**Crystals that contain carbon compared by Poisson's ratio, Debye temperature and density of states near the Fermi level**

We start from 9 crystals that contain carbon. For each of them the table gives the Poisson's ratio, Debye temperature and density of states near the Fermi level, calculated at the PBEsol level with VASP.

| crystal | structure | Poisson's ratio | elastic Debye temperature (K) | DOS within 0.2 eV of the Fermi level (states/eV per atom) |
|---|---|---|---|---|
| SiC | NiAs type | 0.2224 | 1076.3 | 0.113 |
| CrC | WC type | 0.2124 | 1039.3 | 0.316 |
| Zr2NbCN2 | I4mm | 0.2413 | 696.4 | 0.302 |
| WC | WC type | 0.2095 | 654.2 | 0.145 |
| Ta2WCN2 | P3m1 | 0.2204 | 614.2 | 0.113 |
| GeC | rock salt | 0.2502 | 612.6 | 0.415 |
| ZnCo3C | Pm-3m | 0.2830 | 594.8 | 0.771 |
| Hf3CN2 | P-3m1 | 0.2217 | 540.6 | 0.266 |
| Hf4CN | Cmmm | 0.2737 | 378.0 | 0.480 |

In most cases, the crystal with the higher density of states near the Fermi level also has the higher Poisson's ratio. Compare CrC with SiC. Although CrC has the higher density of states near the Fermi level of the two (0.316 states/eV per atom against 0.113 states/eV per atom), its Poisson's ratio of 0.2124 is lower than the 0.2224 of SiC.